This table holds calculated density, volume per atom and minimum direct gap for 10 crystals that contain iridium. The method was r2SCAN, run in VASP 6.6.1. Bear in mind that the mean atomic mass is not a computed value. The formula fixes it.

| crystal | density (g/cm³) | volume per atom (Å³) | minimum direct gap (eV) | mean atomic mass (u) |
|---|---|---|---|---|
| IrAs2 (P2_1/c) | 10.713 | 17.67 | 1.185 | 114.02 |
| Sr2VIrO6 (I4/m) | 7.232 | 11.81 | 0.446 | 51.44 |
| TiIrAs (half-Heusler) | 10.161 | 17.16 | 1.123 | 105.00 |
| TaIrSn (half-Heusler) | 13.720 | 19.84 | 1.873 | 163.96 |
| MgZrTlIr (F-43m) | 11.621 | 18.29 | 1.268 | 128.03 |
| TiIrSb (half-Heusler) | 10.384 | 19.29 | 1.955 | 120.62 |
| HfAlIrRu (F-43m) | 13.622 | 15.20 | 0.236 | 124.69 |
| Ga3Ir (P4_2/mnm) | 9.467 | 17.60 | 0.180 | 100.35 |
| AuIrSe2 (R-3m) | 10.188 | 22.29 | 1.357 | 136.78 |
| ZrMnIrGe (F-43m) | 11.473 | 14.87 | 0.824 | 102.75 |

Crystals with a larger volume per atom tend to have a larger minimum direct gap as well. The rule is not strict. Ga3Ir is an exception. Its volume per atom is larger than that of ZrMnIrGe (17.60 Å³ against 14.87 Å³). Yet its minimum direct gap is smaller: 0.180 eV against 0.824 eV.

AuIrSe2 and TiIrSb also break the pattern. AuIrSe2 has the larger volume per atom, at 22.29 Å³ against 19.29 Å³. Yet its minimum direct gap is smaller: 1.357 eV against 1.955 eV. IrAs2 has a volume per atom of 17.67 Å³, and Ga3Ir one of 17.60 Å³. That is nearly the same. Yet the minimum direct gap is 1.185 eV for IrAs2 and 0.180 eV for Ga3Ir. The minimum direct gap ranges from 0.180 eV for Ga3Ir to 1.955 eV for TiIrSb.